Below are rev-vdW-DF2 values of density of states near the Fermi level and defect formation energy for 10 point defects in crystals that contain titanium, all calculated with Quantum ESPRESSO.

| crystal | crystal structure | defect | DOS within 0.4 eV of the Fermi level (states/eV per atom) | defect formation energy (eV) |
|---|---|---|---|---|
| TiMo3S8 | P-6m2 | Mo-on-S antisite (site 2 of 4), cell of 36 atoms | 0.197 | 3.76 |
| TiMo3Se4S4 | Pmm2 | Mo-on-Se antisite (next to 2 Mo and 1 Ti), cell of 24 atoms | 0.310 | 3.11 |
| TiMoS4 | P-6m2 | Mo-on-Ti antisite, cell of 24 atoms | 0.338 | 1.48 |
| TiPtS4 | P-3m1 | Pt interstitial, cell of 25 atoms | 0.362 | 0.82 |
| TiMoTe4 | P-6m2 | Li interstitial, cell of 25 atoms | 0.392 | -0.98 |
| TiWMo2Te8 | P3m1 | Ti-on-Mo antisite (site 1 of 2), cell of 36 atoms | 0.452 | -0.73 |
| TiMoTe2Se2 | P3m1 | Te-on-Se antisite (next to 3 Mo), cell of 24 atoms | 0.459 | 0.57 |
| TiWTe2Se2 | P-6m2 | F interstitial, cell of 25 atoms | 0.469 | -1.61 |
| TiTe2 | CdI2 type | H interstitial, cell of 28 atoms | 0.504 | 0.66 |
| TiMoTe2S2 | P3m1 | Ti-on-Mo antisite, cell of 24 atoms | 0.652 | -1.03 |

Of all entries, the Mo-on-S antisite in TiMo3S8 has the highest defect formation energy, at 3.76 eV, and the F interstitial in TiWTe2Se2 the lowest defect formation energy, at -1.61 eV. Crystals with a higher density of states near the Fermi level tend to have a lower defect formation energy. Exceptions exist. One is the H interstitial in TiTe2, whose density of states near the Fermi level of 0.504 states/eV per atom is higher than the 0.392 states/eV per atom of the Li interstitial in TiMoTe4, while its defect formation energy of 0.66 eV is higher than the -0.98 eV of the Li interstitial in TiMoTe4. Averaged over the 6 crystals that contain tellurium, the defect formation energy is -0.52 eV, against 2.29 eV for the rest.

The energies listed are for neutral defects. Atoms removed or added are exchanged with the pure elements.